# Calculated lattice parameter a and band gap of crystals of space group Pc

The table below lists the lattice parameter a and band gap of 8 crystals of space group Pc, all calculated with r2SCAN+rVV10 in the unnamed plane-wave code.

```
crystal,a (Å),band gap (eV)
GePS3,6.3982,2.353
ScTaO4,5.0006,3.555
NaLiNb2Br12,6.5606,1.700
SiPS3,6.3385,1.842
MgZnSi2N4,4.9989,4.058
SnPS3,6.5371,2.141
ZrVO4,4.8724,0.411
LuTaO4,5.1443,4.173
```

The largest lattice parameter a in this table is that of NaLiNb2Br12, 6.5606 Å, while the smallest is that of ZrVO4, 4.8724 Å. Knowing the lattice parameter a of a crystal in this table tells us little about its band gap.